For 19 films with (110) faces that contain tantalum, the surface energy and mean nearest-neighbour distance were computed at the PBEsol level in Quantum ESPRESSO and are listed here.

```
crystal        crystal structure    film  surface energy (J/m²)  mean nearest-neighbour distance (Å)
TiTaVC3(110)                I4mm   8.6 Å                   1.60                                 2.05
Zr4TaC5(110)              I4/mmm   4.6 Å                   1.92                                 2.20
HfTa2C3(110)              I4/mmm   6.7 Å                   1.76                                 2.17
Ta2NbRu3(110)             P4/mmm   4.3 Å                   2.59                                 2.57
TiTaO4(110)               I4_1md   7.1 Å                   1.02                                 1.90
Ta2AlCu(110)                Pmmm   4.6 Å                   2.20                                 2.65
HfTaC2(110)               P4/mmm   9.0 Å                   1.77                                 2.19
Ta2O5(110)                  Cmmm  11.1 Å                   0.70                                 1.91
TiTaC2(110)               P4/mmm  10.9 Å                   1.83                                 2.12
ScTaO4(110)               I4_1md   4.8 Å                   1.05                                 1.90
Ta2NbC3(110)              I4/mmm   8.9 Å                   1.81                                 2.12
Ta2N(110)               I4_1/amd   7.7 Å                   3.32                                 2.06
Ba2YTaO6(110)              Fm-3m   8.9 Å                   1.39                                 2.14
TaNO(110)                 P2_1/c  10.5 Å                   1.85                                 1.99
Ta(110)                      bcc  20.9 Å                   2.62                                 2.80
Ti2TaAl3(110)               Pmmm   6.9 Å                   1.96                                 2.73
TaAlRu2(110)             Heusler   6.5 Å                   2.94                                 2.59
TaMn2Al(110)             Heusler   4.2 Å                   2.61                                 2.43
TaNbRu2(110)              P4/mmm   4.3 Å                   2.61                                 2.60
```

There was a general trend in the table for the surface energy to be higher when the mean nearest-neighbour distance was larger. An exception to this was found in Ti2TaAl3(110) compared with Ta2N(110): 2.73 Å against 2.06 Å for the mean nearest-neighbour distance, which is larger for Ti2TaAl3(110), but 1.96 J/m² against 3.32 J/m² for the surface energy, which is lower for Ti2TaAl3(110). The highest surface energy in the table was found for Ta2N(110), at 3.32 J/m². The lowest surface energy was that of Ta2O5(110), at 0.70 J/m². The mean surface energy was 1.20 J/m² among the 5 crystals that contain oxygen and 2.25 J/m² among the rest. Although their mean nearest-neighbour distances were close, 2.05 Å for TiTaVC3(110) and 2.06 Å for Ta2N(110), the surface energy differed clearly: 1.60 J/m² against 3.32 J/m².